This table holds calculated values for 16 crystals that contain aluminium. It gives their density, mean nearest-neighbour distance and band gap. SCAN in VASP was used. Mean atomic mass is fixed by the formula. It is not an output of the calculations.

```
crystal         structure  mean atomic mass (u)  density (g/cm³)  mean nearest-neighbour distance (Å)  band gap (eV)
TiAl               P4/nmm                 37.42            3.826                               2.8104           0.00
Ti2NbAl6             C222                 38.95            3.899                               2.7083           0.00
Al2GaN3              P3m1                 27.62            4.282                               1.8946           3.48
Y2Sc5AlN8            C222                 33.85            4.713                               2.2319           0.57
GaAl3N4              R-3m                 25.84            5.060                               2.0302           3.78
AlCuO2               R-3m                 30.63            5.170                               1.8705           2.25
AlGa2In3As6          P31m                 80.03            5.219                               2.5040           0.24
AlIn2Sb3            I-4m2                103.65            5.248                               2.7532           0.33
AlIn            CsCl type                 70.90            5.568                               3.0172           0.00
Y2AlInO6               R3                 41.56            5.615                               2.0176           4.10
AlGaCuAgTe4           I-4                 97.32            5.671                               2.5955           0.30
YAlIn2O6               R3                 44.15            6.124                               2.0037           2.94
AlCuRh               Fmmm                 64.48            7.989                               2.4701           0.00
Al2Pt        antifluorite                 83.01            8.207                               2.5389           0.00
Hf2Al3Ni             R-3m                 82.77            8.679                               2.6585           0.00
TaAlRu               Amm2                103.00           11.338                               2.5799           0.00
```

The mean atomic mass and the density tend to rise together. A higher mean atomic mass mostly goes with a higher density. Compare AlIn2Sb3 and AlCuRh. AlIn2Sb3 has a higher mean atomic mass, 103.65 u against 64.48 u. Yet its density is lower, 5.248 g/cm³ against 7.989 g/cm³. Density is mean atomic mass divided by volume per atom. AlIn2Sb3 has heavier atoms than AlCuRh. But its volume per atom is 32.798 Å³, against 13.402 Å³. So AlIn2Sb3 is the less dense one. AlIn2Sb3 and TaAlRu are close in mean atomic mass (103.65 u and 103.00 u). They are far apart in density (5.248 g/cm³ and 11.338 g/cm³).